## Calculated maximum shift of a host atom and density of states near the Fermi level for point defects in crystals that contain vanadium

Values of maximum shift of a host atom and density of states near the Fermi level for 7 point defects in crystals that contain vanadium. They were calculated in GPAW 26.7.0 with PBEsol.

```
crystal	crystal structure	defect	max. shift of a host atom (Å)	DOS within 0.4 eV of the Fermi level (states/eV per atom)
V	bcc	V interstitial, cell of 33 atoms	0.5	1.318
VAl	WC type	Al-on-V antisite, cell of 36 atoms	0.1	0.800
ZrVAl6	P4/mmm	Zr vacancy, cell of 31 atoms	0.1	0.564
VSiC2	P6_3mc	C vacancy (next to 3 Si and 1 V), cell of 31 atoms	0.3	0.553
VS2	–	S-on-V antisite, sheet, cell of 36 atoms	0.2	0.524
TaVC	P3m1	Ta-on-V antisite, cell of 27 atoms	0.0	0.487
TaVBe2B2	P-6m2	Ta-on-Be antisite, cell of 24 atoms	0.3	0.379
```

The V interstitial in V has the highest density of states near the Fermi level in the table, 1.318 states/eV per atom. The Ta-on-Be antisite in TaVBe2B2 has the lowest density of states near the Fermi level, 0.379 states/eV per atom. Sorting by maximum shift of a host atom does not put the density of states near the Fermi level in any clear order.